**The minimum direct gaps of crystals of space group Immm**

We consider here 8 crystals of space group Immm, whose minimum direct gaps were computed with WC in Quantum ESPRESSO and are listed in the table that follows. The calculations start from structures that had been relaxed with PBEsol. It should be borne in mind that the mean atomic mass follows from the formula rather than from the calculations.

| crystal | minimum direct gap (eV) | mean atomic mass (u) |
|---|---|---|
| Al2BN3 | 3.58 | 17.80 |
| Sc2InN3 | 1.61 | 41.13 |
| ScAl2N3 | 2.22 | 23.49 |
| LiC | 3.43 | 9.48 |
| Al2GaN3 | 2.83 | 27.62 |
| Mg4CdO5 | 2.75 | 28.96 |
| YAl2N3 | 1.99 | 30.82 |
| Al2InN3 | 2.49 | 35.13 |

A larger minimum direct gap tends to go with a lower mean atomic mass in this table. Compare Mg4CdO5 with ScAl2N3: the minimum direct gap is larger for Mg4CdO5 (2.75 eV, against 2.22 eV), whereas the mean atomic mass is higher (28.96 u, against 23.49 u). No crystal in the table exceeds Al2BN3 in minimum direct gap (3.58 eV), and none falls below Sc2InN3 (1.61 eV).